I calculated the minimum direct gaps of 11 crystals of two elements with HSE03, using VASP 6.6.1, and the table lists the results. The structures used here had been relaxed beforehand with r2SCAN, not with the method of the calculations themselves. I did not calculate the mean atomic mass: it follows from the formula alone.

```
crystal,minimum direct gap (eV),mean atomic mass (u)
TiO2 (P4_2/nmc),3.8,26.6
HgS (zinc blende),0.2,116.3
BP (R-3m),3.1,20.9
Si7Ge9 (Cm),0.9,53.1
Si7Sn9 (Cm),0.3,79.1
RuTe2 (Pa-3),0.9,118.8
GeC5 (P3m1),3.5,22.1
SiGe7 (Cmm2),0.4,67.1
BN (zinc blende),10.3,12.4
ZrC (zinc blende),0.8,51.6
FeSe2 (Pnnm),2.0,71.3
```

Where one crystal has a higher mean atomic mass than another, its minimum direct gap is usually smaller. The tendency does not hold for FeSe2 and ZrC: with 71.3 u the mean atomic mass of FeSe2 is higher than the 51.6 u of ZrC, while the minimum direct gap of FeSe2, 2.0 eV, is larger than that of ZrC, 0.8 eV. I compared the 3 crystals that contain silicon with the remainder. Their mean minimum direct gap is 0.5 eV, that of the others 3.1 eV. No crystal here exceeds the minimum direct gap of BN, which is 10.3 eV, and none falls below that of HgS, which is 0.2 eV.